# Calculated distance to the site's neighbours and change in volume per atom of point defects in crystals that contain molybdenum

The table lists 14 point defects in crystals that contain molybdenum with their distance to the site's neighbours and change in volume per atom. All values were calculated with PBEsol in VASP 6.6.1.

| crystal | crystal structure | defect | mean distance to neighbours (Å) | change in volume (%) |
|---|---|---|---|---|
| AlMoB | Cmcm | Mn-doped, cell of 30 atoms | 2.287 | −1.20 |
| CrAlMo | I4mm | 11.1% Si | 2.787 | −0.92 |
| Zr2HfMoB8 | Pmmm | 12.5% Ta | 2.492 | −0.72 |
| Re3MoO12 | Pmmm | V-doped, cell of 32 atoms | 1.868 | −0.69 |
| MoSi3C4 | P3m1 | N-doped, cell of 32 atoms | 1.933 | −0.63 |
| Hf2MoC3 | P6_3mc | 16.7% N | 2.103 | −0.38 |
| Mo3Si | Pm-3n | 16.7% W | 2.829 | 0.41 |
| Mo6SnS8 | R-3 | 6.25% Se | 2.492 | 0.66 |
| Al10WMo | P312 | In-doped, cell of 48 atoms | 2.846 | 1.07 |
| WMoC2 | Pmm2 | 25% Nb | 2.226 | 1.29 |
| MoO3 | ReO3 type | Ta-doped, cell of 32 atoms | 1.953 | 1.34 |
| Mo2Si3Ge | Amm2 | 5.56% In | 2.719 | 1.80 |
| W3Mo5N8 | P-6m2 | 4.17% P | 2.305 | 1.89 |
| WMoN2 | P3m1 | In-doped, cell of 36 atoms | 2.371 | 2.11 |

For these crystals, the change in volume per atom and the distance to the site's neighbours do not seem to be related. Of all crystals here, In-doped WMoN2 has the largest change in volume per atom. Its value is 2.11 %. The smallest change in volume per atom belongs to Mn-doped AlMoB, with −1.20 %.